### Notes on crystals that contain nickel: Poisson's ratio, volume per atom and elastic constant C13

Calculations with PET-OMat-S in UPET give the Poisson's ratio, volume per atom and elastic constant C13 of 8 crystals that contain nickel. The table collects the results.

<table>
<tr><th>crystal</th><th>Poisson's ratio</th><th>volume per atom (Å³)</th><th>C13 (GPa)</th></tr>
<tr><td>Fe7CoNi5Pt (P4mm)</td><td>0.22</td><td>11.453</td><td>101</td></tr>
<tr><td>Al4Co4NiRu (P4/mmm)</td><td>0.27</td><td>11.925</td><td>138</td></tr>
<tr><td>TaNi6W (P-6m2)</td><td>0.32</td><td>12.070</td><td>144</td></tr>
<tr><td>NiPd (P-3m1)</td><td>0.37</td><td>13.279</td><td>125</td></tr>
<tr><td>TiCoNi3Si10 (R3m)</td><td>0.33</td><td>13.852</td><td>92</td></tr>
<tr><td>YFeNiSi2 (I-4m2)</td><td>0.23</td><td>14.798</td><td>99</td></tr>
<tr><td>Al6NiRu (P-6m2)</td><td>0.34</td><td>15.062</td><td>49</td></tr>
<tr><td>LuGa2Ni2 (I4/mmm)</td><td>0.39</td><td>15.852</td><td>104</td></tr>
</table>

At the top of the range lies LuGa2Ni2, with a Poisson's ratio of 0.39. At the bottom lies Fe7CoNi5Pt, with 0.22. The Poisson's ratio and the volume per atom tend to rise together. Where the Poisson's ratio is higher, the volume per atom is mostly larger too.

Compare TaNi6W and YFeNiSi2. The Poisson's ratio of TaNi6W is higher, at 0.32 against 0.23. Yet its volume per atom is smaller: 12.070 Å³ against 14.798 Å³. On average, the Poisson's ratio is 0.27 for the 3 crystals that contain cobalt, and 0.33 for the rest.